The following table holds calculated values of the density of states near the Fermi level, work function and surface energy for 7 films with (010) faces. The calculations were done with r2SCAN in VASP 6.6.1.

| crystal | crystal structure | film | DOS within 0.2 eV of the Fermi level (states/eV per atom) | work function (eV) | surface energy (J/m²) |
|---|---|---|---|---|---|
| NiSi(010) | Pmmn | 11.4 Å | 0.346 | 5.0 | 1.78 |
| Cu2Pt(010) | P2_1/m | 5.4 Å | 0.419 | 4.8 | 1.94 |
| IrRuO4(010) | Cmmm | 9.5 Å | 0.541 | 6.0 | 1.59 |
| Ni3Sn3Bi(010) | Cm | 10.2 Å | 0.551 | 4.5 | 0.98 |
| UReB4(010) | Cmmm | 13.9 Å | 0.603 | 3.1 | 2.80 |
| TiTaSi4(010) | Amm2 | 3.5 Å | 0.735 | 4.7 | 2.10 |
| Ti3MoN2(010) | Imm2 | 4.2 Å | 0.887 | 3.3 | 1.93 |

A tendency can be seen for the density of states near the Fermi level to be lower where the work function is larger. This does not hold for IrRuO4(010) and NiSi(010). The work function of IrRuO4(010) is larger (6.0 eV against 5.0 eV), but its density of states near the Fermi level is higher, at 0.541 states/eV per atom against 0.346 states/eV per atom. Of all crystals listed, Ti3MoN2(010) has the highest density of states near the Fermi level, at 0.887 states/eV per atom, and NiSi(010) the lowest, at 0.346 states/eV per atom.